**Crystals that contain indium: calculated effective electron mass, mean nearest-neighbour distance and band gap**

The table lists the effective electron mass, mean nearest-neighbour distance and band gap of 6 crystals that contain indium. All values were calculated with r2SCAN+rVV10+SOC in the unnamed code.

```
crystal            electron mass (mₑ)  mean nearest-neighbour distance (Å)  band gap (eV)
ScInS2 (P6_3/mmc)                 0.4                                 2.72            0.6
YSc2In2N5 (Imm2)                  0.3                                 2.28            1.4
InTe (P6_3/mmc)                   0.3                                 2.81            0.6
InS (P6_3/mmc)                    0.2                                 2.52            1.3
LaIn2N3 (P-3m1)                   0.2                                 2.41            0.8
InSe (P6_3/mmc)                   0.1                                 2.64            0.8
```

Crystals with a larger band gap mostly have a smaller mean nearest-neighbour distance. There are exceptions. InS does not fit the pattern when set beside LaIn2N3. Its band gap is larger (1.3 eV against 0.8 eV). Its mean nearest-neighbour distance is larger (2.52 Å against 2.41 Å).